Crystals of space group Cm that contain arsenic: minimum direct gap and mean nearest-neighbour distance

Using VASP and PBE, we calculated the minimum direct gap and mean nearest-neighbour distance of 9 crystals of space group Cm that contain arsenic, and the table that follows lists them for each crystal.

```
crystal        minimum direct gap (eV)  mean nearest-neighbour distance (Å)
AlBAs2                           0.872                                 2.20
Al2Ga2AsP3                       1.228                                 2.39
Tl6SbAsO6                        1.302                                 2.19
Al2Ga2Sb3As                      0.229                                 2.60
Al2Ga2InAs2P3                    1.088                                 2.42
SbAs3Te5Se                       0.274                                 2.83
B4SbAsP2                         1.026                                 2.01
Ga8As7P                          0.305                                 2.46
Ga6As5P                          0.369                                 2.45
```

The minimum direct gap ranges from 0.229 eV for Al2Ga2Sb3As up to 1.302 eV for Tl6SbAsO6. As a rule, though not without exceptions, the crystals whose mean nearest-neighbour distance is larger are those whose minimum direct gap is smaller. You can see an exception in Al2Ga2AsP3 and B4SbAsP2: Al2Ga2AsP3 has the larger mean nearest-neighbour distance of the two, 2.39 Å compared with 2.01 Å, and still its minimum direct gap (1.228 eV) is larger than that of B4SbAsP2 (1.026 eV). Compare AlBAs2 and Tl6SbAsO6: their mean nearest-neighbour distance is almost the same (2.20 Å and 2.19 Å), but their minimum direct gap clearly differs, 0.872 eV against 1.302 eV.

Keep in mind that these calculations say nothing about whether every crystal here can be made, and some are known only on paper.